## Crystals of space group P2_1: effective electron mass and band gap

I ran PBE calculations in SIESTA 5.4.2 on 9 crystals of space group P2_1 to get their effective electron mass and band gap. The table gives the results. The mean atomic mass is determined by the formula and is not a computed result.

| crystal | mean atomic mass (u) | electron mass (mₑ) | band gap (eV) |
|---|---|---|---|
| ZnCd3Se4 | 90 | 0.08 | 0.8 |
| Mg2SiSnN4 | 31 | 0.27 | 2.2 |
| Mg2SiGeN4 | 26 | 0.29 | 3.3 |
| SiCO4 | 17 | 0.85 | 6.5 |
| Hf2S3O | 78 | 0.86 | 1.3 |
| HfSi2SnO8 | 40 | 1.04 | 3.3 |
| TaVO4 | 49 | 2.04 | 0.3 |
| ScTaO4 | 48 | 2.32 | 3.1 |
| ZrTiO4 | 34 | 3.81 | 2.6 |

Crystals with a larger band gap mostly have a lower mean atomic mass, though not without exceptions. HfSi2SnO8 does not fit this: its band gap is larger than that of Mg2SiSnN4 (3.3 eV against 2.2 eV), yet its mean atomic mass is higher (40 u against 31 u). Averaged over the 4 crystals that contain silicon, the band gap is 3.8 eV. For the rest it is 1.6 eV. In this set the band gap is smallest for TaVO4 (0.3 eV) and largest for SiCO4 (6.5 eV). Some of these crystals exist only on paper, and calculations like these do not show which of them can be made.